Calculations with HSE06 in the unnamed plane-wave code give the transverse speed of sound, elastic constant C11 and volume per atom of the 6 crystals of two elements collected in the table.

| crystal | structure | transverse speed of sound (km/s) | C11 (GPa) | volume per atom (Å³) |
|---|---|---|---|---|
| Au4W | I4/m | 1.37 | 239.2 | 16.93 |
| La2Se3 | P-3m1 | 1.67 | 80.5 | 30.24 |
| AlPd | CsCl type | 2.75 | 211.6 | 14.22 |
| Cu2Mo | P6/mmm | 2.97 | 313.4 | 12.91 |
| NbO2 | I4_1/a | 4.09 | 430.1 | 11.62 |
| CO2 | I-42d | 6.60 | 342.6 | 7.55 |

Looking down the column for volume per atom, we find the largest value for La2Se3 (30.24 Å³) and the smallest for CO2 (7.55 Å³). Crystals with a higher transverse speed of sound mostly have a smaller volume per atom. An exception is La2Se3: its transverse speed of sound is higher than that of Au4W (1.67 km/s against 1.37 km/s), yet its volume per atom is larger (30.24 Å³ against 16.93 Å³).